Calculated with SevenNet-l3i5+D3(BJ) in SevenNet 0.13.0, the Young's modulus, elastic constant C11 and density of 11 crystals that contain sulfur are collected in the table below.

| crystal | structure | Young's modulus (GPa) | C11 (GPa) | density (g/cm³) |
|---|---|---|---|---|
| HS | P4_12_12 | 18.65 | 26.41 | 1.8 |
| Bi2TeSeS | R3m | 44.42 | 71.23 | 7.6 |
| Ca4PdS6 | R-3c | 64.28 | 88.02 | 3.4 |
| MgS | P6_3mc | 50.45 | 88.05 | 2.1 |
| In2S3 | R-3m | 46.64 | 104.64 | 4.9 |
| GeSeS | P3m1 | 51.36 | 113.45 | 5.0 |
| ZnS | wurtzite | 76.62 | 115.47 | 4.1 |
| HfS2 | CdI2 type | 72.81 | 137.92 | 6.2 |
| In2CS | R3m | 82.28 | 142.26 | 5.5 |
| MoS2 | P6_3/mmc | 74.60 | 199.35 | 5.1 |
| Ga2CS | R3m | 123.12 | 210.97 | 4.8 |

The highest elastic constant C11 in the table belongs to Ga2CS (210.97 GPa), the lowest to HS (26.41 GPa). By and large, elastic constant C11 increases along with Young's modulus across these crystals. Against the tendency, Ca4PdS6 shows a higher Young's modulus than In2S3 (64.28 GPa vs. 46.64 GPa), while its elastic constant C11 is lower (88.02 GPa vs. 104.64 GPa).